### Crystals that contain selenium: band gaps

This exercise uses 9 crystals that contain selenium. Their band gaps come from calculations with rev-vdW-DF2 in VASP. The structures used here come from an earlier relaxation with PBE+D3(BJ). The mean atomic mass needs no calculation of the crystal. The formula is enough.

| crystal | structure | band gap (eV) | mean atomic mass (u) |
|---|---|---|---|
| ReSeS | P-1 | 1.07 | 99.1 |
| W4SeS7 | P3m1 | 0.72 | 86.6 |
| Ta3SeI7 | P6_3mc | 0.53 | 137.3 |
| Hf2SeS3 | P3m1 | 0.46 | 88.7 |
| ZrHfSn3Se5S5 | P3m1 | 0.36 | 78.7 |
| TaSn2Se6 | P-3m1 | 0.00 | 99.1 |
| PtSeS | P3m1 | 0.00 | 102.0 |
| ReMoSe4 | P-6m2 | 0.00 | 99.7 |
| TiSnTeSeS2 | P3m1 | 0.00 | 72.9 |

In this table, knowing the band gap does not tell us much about the mean atomic mass.